The table listed the minimum direct gap, surface energy and ionisation energy of 14 films that contain antimony, calculated with PBEsol in the unnamed code.

```
crystal            crystal structure    film  minimum direct gap (eV)  surface energy (J/m²)  ionisation energy (eV)
GaHgSbTe(11-20)                  R3m  11.1 Å                    0.636                  0.319                     4.7
In5Sb2AsP2(11-20)                R3m   4.4 Å                    1.601                  0.401                     5.1
AlGaIn2Sb4(11-20)               P3m1   8.9 Å                    1.188                  0.405                     4.9
AlIn2Sb2As(100)                 Imm2   4.4 Å                    1.266                  0.433                     5.0
In3SbAsP(100)                   Imm2   4.4 Å                    0.978                  0.443                     4.8
CuSbS2(100)                     Pnma   6.0 Å                    0.329                  0.466                     5.0
AlIn2SbP2(100)                  Imm2   8.4 Å                    1.057                  0.589                     5.0
Al2GaSb3(11-20)                 P3m1   8.7 Å                    1.062                  0.593                     4.8
Al4GaSb5(100)                   Imm2   8.7 Å                    0.647                  0.612                     4.8
KSbO3(10-11)                     R-3   9.1 Å                    2.517                  0.650                     4.7
Ga4SbAsP2(010)                    Cm  10.0 Å                    0.904                  0.674                     5.0
CaMg2Sb2(10-11)                P-3m1   7.1 Å                    1.086                  0.775                     4.9
CoSbS(100)                    Pmn2_1   3.6 Å                    0.284                  0.900                     4.8
LaSbO4(001)                     Pbcn   7.7 Å                    2.231                  1.165                     6.3
```

LaSbO4(001) showed the highest surface energy in the table (1.165 J/m²), while the lowest surface energy, 0.319 J/m², was found for GaHgSbTe(11-20). Between the surface energy and the ionisation energy, the table revealed no consistent tendency.